For 10 films that contain sodium, we calculated the band gap and mean nearest-neighbour distance with PBE, using SIESTA, and collect the results in the following table.

```json
[
  {"crystal": "NaLiGaPTe(110)", "crystal structure": "–", "film": "10 Å, Na at the surface", "band gap (eV)": 0.00, "mean nearest-neighbour distance (Å)": 2.557},
  {"crystal": "CsNaCl2(11-20)", "crystal structure": "R-3m", "film": "11.1 Å", "band gap (eV)": 4.38, "mean nearest-neighbour distance (Å)": 2.936},
  {"crystal": "NaBr(110)", "crystal structure": "rock salt", "film": "10.6 Å", "band gap (eV)": 3.69, "mean nearest-neighbour distance (Å)": 2.942},
  {"crystal": "Na2Ag4Te3(110)", "crystal structure": "–", "film": "8 Å, Ag at the surface", "band gap (eV)": 0.45, "mean nearest-neighbour distance (Å)": 2.927},
  {"crystal": "NaBeAs(11-20)", "crystal structure": "P6_3/mmc", "film": "7.6 Å", "band gap (eV)": 1.60, "mean nearest-neighbour distance (Å)": 2.371},
  {"crystal": "Na2MnCl4(010)", "crystal structure": "Pbam", "film": "6.0 Å", "band gap (eV)": 2.21, "mean nearest-neighbour distance (Å)": 2.571},
  {"crystal": "NaLiSe(110)", "crystal structure": "–", "film": "10 Å, Li at the surface", "band gap (eV)": 2.27, "mean nearest-neighbour distance (Å)": 2.760},
  {"crystal": "NaLi2Bi(0001)", "crystal structure": "–", "film": "8 Å, Na at the surface", "band gap (eV)": 0.26, "mean nearest-neighbour distance (Å)": 2.870},
  {"crystal": "Na2MgSn(10-10)", "crystal structure": "P6_3/mmc", "film": "13.0 Å", "band gap (eV)": 0.00, "mean nearest-neighbour distance (Å)": 3.063},
  {"crystal": "Na2Te(110)", "crystal structure": "–", "film": "8 Å, Na at the surface", "band gap (eV)": 1.99, "mean nearest-neighbour distance (Å)": 3.100}
]
```

We find no clear connection between the band gap and the mean nearest-neighbour distance for these crystals.